# Calculated substitution energy, distance to the site's neighbours and change in volume per atom of gallium-doped crystals

The following table gives calculated values of substitution energy, distance to the site's neighbours and change in volume per atom for 8 gallium-doped crystals. All values were obtained with SevenNet-l3i5 in SevenNet 0.13.0.

| crystal | crystal structure | defect | substitution energy (eV) | mean distance to neighbours (Å) | change in volume (%) |
|---|---|---|---|---|---|
| Co2NiSi6 | P-3m1 | Ga-doped, cell of 36 atoms | 0.55 | 2.397 | 0.8 |
| SiC | wurtzite | Ga-doped, −0.75% biaxial strain in the (0001) plane, cell of 36 atoms | 1.67 | 2.010 | 0.3 |
| Si3Ge | P3m1 | Ga-doped, cell of 36 atoms | 0.21 | 2.429 | 0.3 |
| AlRu | R-3m | Ga-doped, −1.5% biaxial strain in the (111) plane, cell of 32 atoms | 0.83 | 2.604 | 0.2 |
| PtGe | Pnma | Ga-doped, cell of 32 atoms | -0.37 | 2.630 | -0.1 |
| Ti6Sn2B | P-62m | Ga-doped, cell of 27 atoms | -0.07 | 2.784 | -1.3 |
| GeSn | P3m1 | Ga-doped, cell of 32 atoms | 0.01 | 2.562 | -1.4 |
| ZnIn4CdO8 | F-43m | Ga-doped, cell of 28 atoms | -0.51 | 2.070 | -2.3 |

Crystals with a larger change in volume per atom tend, on the whole, to have a higher substitution energy as well. Ga-doped PtGe departs from this tendency. Its change in volume per atom is larger than that of Ga-doped GeSn (-0.1 % against -1.4 %), yet its substitution energy is lower (-0.37 eV against 0.01 eV). The substitution energy is highest for Ga-doped SiC, at 1.67 eV, and lowest for Ga-doped ZnIn4CdO8, at -0.51 eV. The 3 crystals that contain silicon have a mean substitution energy of 0.81 eV, compared with -0.02 eV for the remainder.

All defects are taken to be neutral. Their energies are given for atoms exchanged with the pure elements.